We calculate the band gap, elastic constant C13 and Young's modulus of 13 crystals of four elements. We use PBE and run the calculations in the unnamed plane-wave code. The table below shows the results. Expect the band gaps from PBE to be smaller than measured ones, as they usually are.

```
crystal      structure  band gap (eV)  C13 (GPa)  Young's modulus (GPa)
Li2TaVO6           R-3           1.41      106.8                    240
Na2TaAsO6          R-3           2.38       87.7                    239
Ba2ZrPbO6       P4/mmm           0.30       67.4                    189
BaNb2PbO6       P4/mmm           0.00      111.2                    169
BaSnSeO2        P4/mmm           0.00       21.4                    115
La2FeCoSi2       P-4m2           0.00       31.7                     97
Sr3BAsO3      P6_3/mmc           1.91       26.4                     89
AlGaIn2Se6          R3           0.00       36.5                     53
ZrZnCu2S4          I-4           1.07       63.7                     52
TiZnTeC            R3m           0.00       23.2                     48
GaAuGeSe4          I-4           0.56       25.9                     47
Ca2MgGe2Pb       P-4m2           0.00       18.6                     33
Cs2Rb2BrCl3       P4mm           4.58        5.2                     18
```

The table shows a trend. The elastic constant C13 is usually higher in crystals whose Young's modulus is higher. ZrZnCu2S4 has a Young's modulus of 52 GPa and an elastic constant C13 of 63.7 GPa. BaSnSeO2 has a higher Young's modulus, 115 GPa. Its elastic constant C13, 21.4 GPa, is nonetheless lower. This pair goes against the trend. Li2TaVO6 has the highest Young's modulus in the table, at 240 GPa. Cs2Rb2BrCl3 has the lowest, at 18 GPa.